Here we look at 10 crystals that contain nitrogen. For each one, the maximum zone-centre phonon frequency without LO shift, volume per atom and Young's modulus were calculated with LDA, using VASP.

| crystal | max. phonon at Γ, no LO shift (cm⁻¹) | volume per atom (Å³) | Young's modulus (GPa) |
|---|---|---|---|
| NbW2CN2 (P-6m2) | 712 | 10.20 | 640.09 |
| B2PN (R3m) | 1005 | 8.56 | 458.75 |
| ZrMo2N3 (P6_322) | 599 | 10.35 | 444.86 |
| Si3Ge3N8 (C2) | 926 | 10.25 | 320.20 |
| InN (rock salt) | 286 | 12.27 | 275.34 |
| Li2TaNbN4 (C2/m) | 714 | 9.98 | 261.60 |
| GaInN2 (P-4m2) | 630 | 12.99 | 200.97 |
| Sc5GaN6 (P-62m) | 658 | 12.52 | 190.16 |
| ZnSnN2 (P2_1/c) | 685 | 13.70 | 149.98 |
| Li5GaTeN2 (P4/mmm) | 827 | 14.77 | 64.45 |

As a rule, crystals with a higher Young's modulus have a smaller volume per atom, though there are exceptions. Not every pair follows this. The volume per atom of ZrMo2N3 (10.35 Å³) is larger than that of Li2TaNbN4 (9.98 Å³), even though ZrMo2N3 has a higher Young's modulus, 444.86 GPa against 261.60 GPa. The highest Young's modulus in this table is that of NbW2CN2, 640.09 GPa, while the lowest is that of Li5GaTeN2, 64.45 GPa. The mean Young's modulus is 151.86 GPa for the 3 crystals that contain gallium, and 364.40 GPa for those that do not.

Keep in mind that volumes from LDA tend to be a little smaller than measured, which makes the densities slightly too high. Calculations of this kind do not tell us whether all of these crystals can actually be made, and some exist only on paper.